Listed here are 9 films with (100) faces with their surface energy, mean nearest-neighbour distance and work function. The values were calculated with rev-vdW-DF2, using CP2K.

\begin{tabular}{lrrrrr}
\hline
crystal & crystal structure & film & surface energy (J/m²) & mean nearest-neighbour distance (Å) & work function (eV) \\
\hline
PtIrSi2(100) & Pmn2\_1 & 3.5 Å & 1.72 & 2.4037 & 4.86 \\
PdPtSi2(100) & Pmn2\_1 & 8.8 Å & 1.70 & 2.4055 & 5.04 \\
ZrHfO4(100) & Cmmm & 3.5 Å & 2.25 & 2.0477 & 6.14 \\
Hf2Ta3(100) & C2/m & 6.9 Å & 2.12 & 2.7664 & 3.48 \\
PdSn(100) & Pnma & 12.3 Å & 1.27 & 2.7295 & 4.43 \\
WP2(100) & C2/m & 7.4 Å & 1.85 & 2.4383 & 5.06 \\
Nb2Mo3(100) & C2/m & 6.5 Å & 3.33 & 2.6287 & 3.81 \\
NbP2(100) & C2/m & 11.6 Å & 2.47 & 2.4330 & 4.00 \\
YSc2In2N5(100) & C2/m & 9.5 Å & 2.26 & 2.2015 & 5.31 \\
\hline
\end{tabular}

- The work function is largest for ZrHfO4(100) and smallest for Hf2Ta3(100), the two values being 6.14 eV and 3.48 eV.
- On the whole, the mean nearest-neighbour distance is smaller where the work function is larger.
- The tendency does not hold for WP2(100) and PtIrSi2(100). With a work function of 5.06 eV, WP2(100) exceeds PtIrSi2(100) (4.86 eV), while its mean nearest-neighbour distance of 2.4383 Å is larger than the 2.4037 Å of PtIrSi2(100).